A table of effective electron mass, volume per atom and minimum direct gap for crystals of four elements

For this exercise we took 17 crystals of four elements and calculated their effective electron mass, volume per atom and minimum direct gap with PBE, using the unnamed plane-wave code. The results are in the table. The mean atomic mass in the table was not a result of the calculations. It followed directly from the chemical formula.

```json
[
  {"crystal": "Sr2MgWO6", "structure": "I4/m", "electron mass (mₑ)": 1.2, "volume per atom (Å³)": 12.707, "minimum direct gap (eV)": 3.05, "mean atomic mass (u)": 47.94},
  {"crystal": "Sc3AlInN5", "structure": "R3m", "electron mass (mₑ)": 0.5, "volume per atom (Å³)": 11.194, "minimum direct gap (eV)": 1.68, "mean atomic mass (u)": 34.67},
  {"crystal": "TaInSn2O6", "structure": "P4/mmm", "electron mass (mₑ)": 0.3, "volume per atom (Å³)": 14.037, "minimum direct gap (eV)": 1.80, "mean atomic mass (u)": 62.92},
  {"crystal": "ZnHgSiS4", "structure": "I-4", "electron mass (mₑ)": 0.2, "volume per atom (Å³)": 23.386, "minimum direct gap (eV)": 1.96, "mean atomic mass (u)": 60.33},
  {"crystal": "Sr2HfPbO6", "structure": "P4/mmm", "electron mass (mₑ)": 0.2, "volume per atom (Å³)": 14.933, "minimum direct gap (eV)": 1.00, "mean atomic mass (u)": 65.69},
  {"crystal": "Cd2PbSe2S", "structure": "I-4m2", "electron mass (mₑ)": 0.3, "volume per atom (Å³)": 31.729, "minimum direct gap (eV)": 1.10, "mean atomic mass (u)": 103.67},
  {"crystal": "ZrHfGe2O8", "structure": "Pmmm", "electron mass (mₑ)": 0.3, "volume per atom (Å³)": 11.538, "minimum direct gap (eV)": 0.95, "mean atomic mass (u)": 45.25},
  {"crystal": "SiGe2Pb3C6", "structure": "P31m", "electron mass (mₑ)": 0.1, "volume per atom (Å³)": 15.051, "minimum direct gap (eV)": 0.34, "mean atomic mass (u)": 72.25},
  {"crystal": "MgZn2WO6", "structure": "I4/m", "electron mass (mₑ)": 0.3, "volume per atom (Å³)": 11.243, "minimum direct gap (eV)": 1.67, "mean atomic mass (u)": 43.49},
  {"crystal": "K2CdSiSe4", "structure": "I-4", "electron mass (mₑ)": 0.3, "volume per atom (Å³)": 31.176, "minimum direct gap (eV)": 2.00, "mean atomic mass (u)": 66.82},
  {"crystal": "YAlIn2N4", "structure": "Cm", "electron mass (mₑ)": 0.1, "volume per atom (Å³)": 15.091, "minimum direct gap (eV)": 0.87, "mean atomic mass (u)": 50.19},
  {"crystal": "YAl2BiO6", "structure": "R32", "electron mass (mₑ)": 0.4, "volume per atom (Å³)": 10.736, "minimum direct gap (eV)": 2.68, "mean atomic mass (u)": 44.78},
  {"crystal": "Mg2ZrSiO6", "structure": "R3", "electron mass (mₑ)": 0.9, "volume per atom (Å³)": 10.255, "minimum direct gap (eV)": 4.71, "mean atomic mass (u)": 26.39},
  {"crystal": "Sr2ZrHfO6", "structure": "P4mm", "electron mass (mₑ)": 0.6, "volume per atom (Å³)": 14.481, "minimum direct gap (eV)": 3.76, "mean atomic mass (u)": 54.09},
  {"crystal": "BaSrAg4O4", "structure": "C2", "electron mass (mₑ)": 1.0, "volume per atom (Å³)": 19.539, "minimum direct gap (eV)": 1.59, "mean atomic mass (u)": 72.04},
  {"crystal": "AlGa2InSe6", "structure": "Cm", "electron mass (mₑ)": 0.2, "volume per atom (Å³)": 26.654, "minimum direct gap (eV)": 0.47, "mean atomic mass (u)": 75.51},
  {"crystal": "ScAlB2N4", "structure": "P-42m", "electron mass (mₑ)": 0.5, "volume per atom (Å³)": 9.004, "minimum direct gap (eV)": 2.74, "mean atomic mass (u)": 18.70}
]
```

The largest minimum direct gap in the table belonged to Mg2ZrSiO6, with 4.71 eV, and the smallest to SiGe2Pb3C6, with 0.34 eV. As a rule, a larger effective electron mass went along with a larger minimum direct gap in this table. The rule was a tendency, and it had exceptions. Not all crystals followed this. Compared with K2CdSiSe4, BaSrAg4O4 had a larger effective electron mass, 1.0 mₑ against 0.3 mₑ, and still a smaller minimum direct gap, 1.59 eV against 2.00 eV. We found a further exception when we compared Cd2PbSe2S with ZnHgSiS4. The effective electron mass of Cd2PbSe2S was larger, at 0.3 mₑ against 0.2 mₑ, while its minimum direct gap was smaller, at 1.10 eV against 1.96 eV. The mean minimum direct gap was 3.14 eV for the 3 crystals that contain magnesium and 1.64 eV for all the others.